## Data set: density of states near the Fermi level, Fermi velocity and mean nearest-neighbour distance of crystals of two elements

This table lists the density of states near the Fermi level, Fermi velocity and mean nearest-neighbour distance of 10 crystals of two elements. We calculate all values with PBEsol in VASP.

```
crystal    structure  DOS within 0.2 eV of the Fermi level (states/eV per atom)  mean Fermi velocity (×10⁵ m/s)  mean nearest-neighbour distance (Å)
KC       zinc blende                                                        3.5                           0.846                                 2.78
TiPt            Pmma                                                        1.0                           3.419                                 2.72
TaGe          I4_1md                                                        0.9                           2.372                                 2.60
WB           WC type                                                        0.8                           4.296                                 2.27
PaC        rock salt                                                        0.8                           4.901                                 2.52
ThGa            R-3m                                                        0.8                           5.200                                 3.06
GdPd            Cmcm                                                        0.8                           4.300                                 2.89
CoGe       NiAs type                                                        0.6                           4.954                                 2.37
Cu3Sn         I4/mmm                                                        0.2                           9.848                                 2.69
Ge3C             R3m                                                        0.2                           4.422                                 2.13
```

- At 9.848 ×10⁵ m/s, the Fermi velocity of Cu3Sn is the highest in the table. KC sits at the other end with 0.846 ×10⁵ m/s.
- In most cases, a crystal whose Fermi velocity is higher has a lower density of states near the Fermi level.
- Compare ThGa with Ge3C: ThGa has a higher Fermi velocity (5.200 ×10⁵ m/s against 4.422 ×10⁵ m/s), and still its density of states near the Fermi level is higher (0.8 states/eV per atom against 0.2 states/eV per atom).